Calculated formation energy, mean nearest-neighbour distance and density of states near the Fermi level of crystals that contain cadmium

This table collects calculated formation energy, mean nearest-neighbour distance and density of states near the Fermi level for 12 crystals that contain cadmium, obtained with PBE as implemented in CP2K 2026.2. From the formula alone follows the mean atomic mass, so this column is not a calculated result.

```
crystal      structure  formation energy (eV/atom)  mean nearest-neighbour distance (Å)  DOS within 0.2 eV of the Fermi level (states/eV per atom)  mean atomic mass (u)
CdPb2SeS2       I4/mmm                       −0.51                               2.8283                                                       0.02                 111.7
MnCdO2          P4/mmm                       −1.13                               2.3237                                                       0.11                  49.8
CdSnO2          P4/mmm                       −0.82                               2.4820                                                       0.13                  65.8
CdSnP2             R3m                       −0.02                               2.5442                                                       0.14                  73.3
Ba2CdGeO5         Pmm2                       −1.82                               2.1495                                                       0.16                  60.0
LiCdAg2        Heusler                       −0.18                               2.8637                                                       0.31                  83.8
Cd3HgPd3Sn          Pm                       −0.23                               2.8131                                                       0.34                 122.0
InCd3             R-3m                        0.02                               3.1230                                                       0.38                 113.0
Al4Cd             R-3m                        0.07                               2.8567                                                       0.43                  44.1
Ca2MgCdPd         Imm2                       −0.44                               2.9407                                                       0.60                  64.7
SrCd         CsCl type                       −0.31                               3.5609                                                       0.74                 100.0
CdPt3       Cu3Au type                       −0.13                               2.8605                                                       0.97                 174.4
```

There is a tendency for the mean nearest-neighbour distance to be larger where the density of states near the Fermi level is higher. One case against the tendency: Ba2CdGeO5, with a higher density of states near the Fermi level than CdPb2SeS2 (0.16 states/eV per atom against 0.02 states/eV per atom), has a mean nearest-neighbour distance of 2.1495 Å, which is smaller than the 2.8283 Å of CdPb2SeS2. Among these crystals, the largest mean nearest-neighbour distance belongs to SrCd, at 3.5609 Å, and the smallest to Ba2CdGeO5, at 2.1495 Å.

Some of these crystals exist only on paper, and calculations like these cannot tell which of them can be made.